Calculated outward shift of the neighbours, defect formation energy and maximum shift of a host atom for tungsten vacancies

The table below lists the outward shift of the neighbours, defect formation energy and maximum shift of a host atom of 13 tungsten vacancies. All values were calculated with PET-MAD-S 1.6 in UPET.

| crystal | crystal structure | defect | mean outward shift of neighbours (Å) | defect formation energy (eV) | max. shift of a host atom (Å) |
|---|---|---|---|---|---|
| Ir3W | P6_3/mmc | W vacancy, cell of 23 atoms | 0.0 | 1.671 | 0.033 |
| W6Mo | C2/m | W vacancy (next to 2 Mo and 6 W), cell of 27 atoms | 0.0 | 3.241 | 0.033 |
| NbW3 | P4/mmm | W vacancy (next to 8 W), cell of 31 atoms | 0.0 | 4.123 | 0.048 |
| PtW | P4/mmm | W vacancy, cell of 31 atoms | 0.0 | 1.146 | 0.049 |
| WS2 | – | W vacancy, sheet, cell of 35 atoms | 0.0 | 5.612 | 0.083 |
| Nb2W | P-3m1 | W vacancy, +1% biaxial strain in the (0001) plane, cell of 26 atoms | 0.0 | 3.239 | 0.083 |
| W2B | I4/mcm | W vacancy, cell of 23 atoms | 0.0 | 2.614 | 0.097 |
| WC | WC type | W vacancy, +0.5% biaxial strain in the (0001) plane, cell of 35 atoms | 0.1 | 4.863 | 0.100 |
| ZrWC | P3m1 | W vacancy, cell of 26 atoms | 0.1 | 3.595 | 0.103 |
| WSiC2 | P3m1 | W vacancy (site 2 of 3), cell of 47 atoms | 0.0 | 2.671 | 0.115 |
| WB4 | Immm | W vacancy, +1.5% biaxial strain in the (001) plane, cell of 39 atoms | −0.1 | 4.672 | 0.119 |
| TiWSi4 | F222 | W vacancy, cell of 35 atoms | 0.0 | 2.862 | 0.137 |
| TaWC2 | P-6m2 | W vacancy, cell of 31 atoms | 0.1 | 2.503 | 0.143 |

The W vacancy in WS2 has the highest defect formation energy in the table (5.612 eV), while the lowest defect formation energy belongs to the W vacancy in PtW (1.146 eV). Knowing the maximum shift of a host atom of a crystal here does not say much about its defect formation energy.